**Calculated density and volume per atom for a set of crystals of space group R-3m**

This screening covered 12 crystals of space group R-3m. Their density and volume per atom were computed with MS-B86bl in VASP and are collected in the table. The mean atomic mass column needs no calculation, since it is fixed by the formula of each crystal.

| crystal | density (g/cm³) | volume per atom (Å³) | mean atomic mass (u) |
|---|---|---|---|
| ZnCN2 | 4.0 | 11.02 | 26.35 |
| Ti2AlN | 4.2 | 13.38 | 34.18 |
| CdCN2 | 4.6 | 13.80 | 38.11 |
| Zr2AlN | 5.6 | 16.52 | 55.86 |
| Nb2AlN | 6.7 | 14.15 | 56.70 |
| Hf2AlN | 10.5 | 15.70 | 99.49 |
| NiAu | 14.9 | 14.26 | 127.83 |
| GeBi2Te2Se2 | 7.7 | 27.93 | 129.10 |
| AgAu | 14.8 | 17.07 | 152.42 |
| Bi2Te3 | 8.1 | 32.76 | 160.15 |
| GdMg2Pt9 | 15.7 | 17.33 | 163.47 |
| AuPt | 20.5 | 15.90 | 196.03 |

At the two ends of the volume per atom range stand Bi2Te3, at the top with 32.76 Å³, and ZnCN2, at the bottom with 11.02 Å³. Where the mean atomic mass is higher, the volume per atom is usually larger too. The trend has exceptions. AuPt has a higher mean atomic mass than GeBi2Te2Se2 (196.03 u against 129.10 u), yet its volume per atom, 15.90 Å³, is smaller than that of GeBi2Te2Se2, 27.93 Å³. Likewise, NiAu has a higher mean atomic mass than Zr2AlN (127.83 u and 55.86 u), and yet the volume per atom is smaller for NiAu, with 14.26 Å³ as opposed to 16.52 Å³ for Zr2AlN. Although the mean atomic mass of NiAu (127.83 u) is close to that of GeBi2Te2Se2 (129.10 u), their volume per atom differs clearly, at 14.26 Å³ and 27.93 Å³.